# Films with (110) faces: mean nearest-neighbour distance and density of states near the Fermi level

The table below lists the mean nearest-neighbour distance and density of states near the Fermi level of 15 films with (110) faces, all calculated with PBE in CP2K 2026.2.

| crystal | crystal structure | film | mean nearest-neighbour distance (Å) | DOS within 0.2 eV of the Fermi level (states/eV per atom) |
|---|---|---|---|---|
| InP(110) | – | 10 Å, In at the surface | 2.70 | 0.5 |
| WSiGe(110) | – | 9 Å, Ge at the surface | 2.56 | 0.6 |
| CoSi2(110) | fluorite | 5.7 Å | 2.30 | 0.5 |
| WO2(110) | P4_2/mnm | 10.5 Å | 1.95 | 0.4 |
| W5Si5Ge3C2(110) | – | 12 Å, C at the surface | 2.29 | 0.5 |
| TaNbC2(110) | P4/mmm | 6.7 Å | 2.16 | 0.4 |
| LuAlNiRe(110) | F-43m | 6.7 Å | 2.63 | 1.0 |
| TiRu2W(110) | P4/mmm | 10.4 Å | 2.61 | 1.0 |
| Pt(110) | fcc | 5.6 Å | 2.71 | 2.0 |
| VN(110) | zinc blende | 10.8 Å | 1.87 | 0.8 |
| Nb(110) | bcc | 14.0 Å | 2.81 | 1.4 |
| HfCo(110) | – | 9 Å, Hf at the surface | 2.60 | 0.7 |
| TiSi(110) | rock salt | 5.4 Å | 2.50 | 0.8 |
| TiN(110) | rock salt | 6.0 Å | 2.01 | 0.5 |
| Mo(110) | bcc | 8.9 Å | 2.67 | 1.0 |

As a rule, though not without exceptions, the crystals whose mean nearest-neighbour distance is larger are also those whose density of states near the Fermi level is higher. You can see an exception in InP(110) and VN(110): InP(110) has the larger mean nearest-neighbour distance of the two, 2.70 Å compared with 1.87 Å, and still its density of states near the Fermi level (0.5 states/eV per atom) is lower than that of VN(110) (0.8 states/eV per atom). Compare InP(110) and Pt(110): their mean nearest-neighbour distance is almost the same (2.70 Å and 2.71 Å), but their density of states near the Fermi level clearly differs, 0.5 states/eV per atom against 2.0 states/eV per atom.